### Density, effective hole mass, formation energy and volume per atom in crystals that contain silicon

With OFR2 in VASP, we calculate the density, effective hole mass, formation energy and volume per atom of 6 crystals that contain silicon and list them below.

```
crystal              density (g/cm³)  hole mass (mₑ)  formation energy (eV/atom)  volume per atom (Å³)
Be2SiGeAs4 (I-4)                 4.5           0.215                     -0.2328                  19.3
Hf2SiGeO8 (I-4m2)                7.3           2.717                     -2.9741                  11.1
Be2SiGeAs2P2 (P1)                3.8           0.272                     -0.2930                  18.1
Be2SiGeP4 (I-4)                  3.0           0.288                     -0.3604                  17.0
HfSiO4 (I4_1/amd)                7.0           2.353                     -3.2714                  10.7
Nb4Co4Si3Ge (P-43m)              7.2           0.566                     -0.6554                  14.6
```

Every crystal keeps its place when we switch the sorting from volume per atom to formation energy. The formation energy is highest for Be2SiGeAs4 and lowest for HfSiO4: -0.2328 eV/atom against -3.2714 eV/atom. The 3 crystals that contain beryllium have a mean formation energy of -0.2954 eV/atom, while the others average -2.3003 eV/atom.